Formation energy and volume per atom of crystals of three elements

Calculated data: formation energy and volume per atom of 12 crystals of three elements. Method: PBEsol. Program: SIESTA 5.4.2.

```
crystal   structure  formation energy (eV/atom)  volume per atom (Å³)
VOF            Pnma                     -2.6127                 9.688
YHfN2          R-3m                     -2.2023                12.651
Ta3S2O2          Pm                     -1.5023                16.248
SrPd2O6       P-31m                     -1.0485                13.587
Nb6As5P       P-62m                     -0.7669                17.078
YZnSn          Imma                     -0.4796                21.457
BaZnSi     P6_3/mmc                     -0.4373                25.714
Tl3AsS3         R3m                     -0.3290                26.131
AlCo2W       P4/mmm                     -0.3164                11.979
TaVTe4         P2/m                     -0.3131                25.101
Ga3SbP2        P3m1                     -0.2356                23.156
Ge5Te4Se        R3m                      0.0327                29.849
```

A larger volume per atom mostly goes with a higher formation energy in this table. Nb6As5P goes against this: its volume per atom is larger than that of AlCo2W (17.078 Å³ against 11.979 Å³), yet its formation energy is lower (-0.7669 eV/atom against -0.3164 eV/atom). Tl3AsS3 and Ga3SbP2 do not follow the trend either. The volume per atom of Tl3AsS3 (26.131 Å³) is larger than that of Ga3SbP2 (23.156 Å³), but the formation energy of Tl3AsS3 (-0.3290 eV/atom) is lower than the formation energy of Ga3SbP2 (-0.2356 eV/atom). For volume per atom, the top value is 29.849 Å³, for Ge5Te4Se. The bottom value is 9.688 Å³, for VOF.